For 16 crystals of space group R3m that contain oxygen, the table reports the band gaps, computed at the PBE level in Quantum ESPRESSO 7.5. Structural relaxation was carried out separately, with PBEsol, before the properties were computed. Unlike the other columns, the mean atomic mass is obtained from the formula alone.

```
crystal	band gap (eV)	mean atomic mass (u)
Na2Li2SO	2.35	18.0
Mg3Al2O6	3.71	20.3
ScAlMgO4	4.41	22.9
Sc3PO7	4.76	25.3
Na2Li2SeO	1.70	25.8
Na2Li2TeO	1.01	33.9
AlSbO3	3.03	39.3
MgAlIn3CdO8	1.71	45.4
Li2Ta3MnO8	0.00	52.8
NaLiTa3MnO8	0.20	54.0
GaInCd3O6	0.00	56.2
ScBiO3	2.86	60.4
CoPdSeO	0.00	65.1
HfFeNO	0.00	66.1
RuBiO3	0.00	71.6
CoPdTeO	0.00	77.2
```

The band gap falls steadily down the group in the series Na2Li2SO 2.35 eV, Na2Li2SeO 1.70 eV, Na2Li2TeO 1.01 eV. As a tendency, the mean atomic mass is lower for crystals whose band gap is larger. One case that departs from this is ScBiO3, whose band gap of 2.86 eV exceeds the 1.01 eV of Na2Li2TeO, while its mean atomic mass of 60.4 u is higher than the 33.9 u of Na2Li2TeO. A further exception concerns Sc3PO7 and Na2Li2SO. Sc3PO7 has the larger band gap (4.76 eV against 2.35 eV), yet its mean atomic mass is higher (25.3 u against 18.0 u). For the 3 crystals that contain scandium, the band gap averages 4.01 eV. The other crystals average 1.05 eV.